### Computed density and volume per atom of crystals of space group R3m

For 10 crystals of space group R3m, the density and volume per atom listed in the table are results of calculations carried out with LAMMPS 22 Jul 2025 at the Tersoff level. The mean atomic mass requires no calculation, since it is fixed by the formula of each crystal.

```
crystal  density (g/cm³)  volume per atom (Å³)  mean atomic mass (u)
Si9Ge               2.67                20.275                  32.5
Si6Ge               2.81                20.379                  34.4
Si6C                2.54                16.881                  25.8
Si7C                2.50                17.291                  26.1
Si3Ge5              4.30                21.602                  55.9
SiGe3               4.66                21.936                  61.5
Si3Ge4              4.14                21.461                  53.5
Si9C                2.44                18.011                  26.5
Si4C                2.63                15.723                  24.9
Si7Ge3              3.31                20.769                  41.4
```

The mean atomic masses and the volumes per atom place the crystals in one and the same order.